### Calculated mean nearest-neighbour distance and band gap of films with (11-20) faces

Each row gives one of 12 films with (11-20) faces. The columns hold the mean nearest-neighbour distance and band gap, as calculated with PBEsol in VASP.

```
crystal	crystal structure	film	mean nearest-neighbour distance (Å)	band gap (eV)
Y(11-20)	hcp	10.8 Å	3.4176	0.00
MgAl7(11-20)	R-3m	7.2 Å	2.7837	0.00
NiRuSi4(11-20)	R-3m	5.8 Å	2.3187	0.00
Cu3Au(11-20)	R-3m	5.4 Å	2.4558	0.00
HfMoN2(11-20)	P-6m2	3.6 Å	2.0309	0.00
ZrTiN2(11-20)	R-3m	9.3 Å	2.0858	0.00
In5SbAs4(11-20)	R3m	6.6 Å	2.6517	0.32
Al2InP3(11-20)	P3m1	5.9 Å	2.3712	0.53
ZnSiCS(11-20)	–	8 Å, S at the surface	1.9695	0.75
ZnHgSeS(11-20)	R3m	6.1 Å	2.3580	1.30
AlInP2(11-20)	P3m1	8.0 Å	2.3842	1.69
CdS(11-20)	wurtzite	4.1 Å	2.4487	2.37
```

In this set, the band gap does not follow the mean nearest-neighbour distance in any clear way. Al2InP3(11-20) and AlInP2(11-20) are close in mean nearest-neighbour distance: 2.3712 Å and 2.3842 Å. In band gap they are far apart: 0.53 eV and 1.69 eV.